For 7 crystals that contain oxygen, the minimum direct gaps were calculated with HSE06, using the unnamed plane-wave code. The values are given in the table below. The geometries were taken from an earlier relaxation with r2SCAN. The mean atomic mass is determined by the formula alone and does not come from the calculations.

| crystal | minimum direct gap (eV) | mean atomic mass (u) |
|---|---|---|
| WO3 (P6/mmm) | 2.5 | 58 |
| SrCu2O2 (I4_1/amd) | 3.2 | 49 |
| NbVO5 (Cm) | 3.6 | 32 |
| SrCaTi2O6 (P4/mmm) | 3.6 | 32 |
| TiO2 (P2_1/c) | 3.9 | 27 |
| TiO2 (Pbcn) | 4.3 | 27 |
| Sc2O3 (C2/m) | 5.7 | 28 |

The minimum direct gap ranges from 2.5 eV for WO3 to 5.7 eV for Sc2O3. Crystals with a larger minimum direct gap mostly have a lower mean atomic mass. An exception is found in Sc2O3 and TiO2 (P2_1/c): Sc2O3 has the larger minimum direct gap of the two (5.7 eV against 3.9 eV), yet its mean atomic mass is higher than that of TiO2 (P2_1/c) (28 u against 27 u).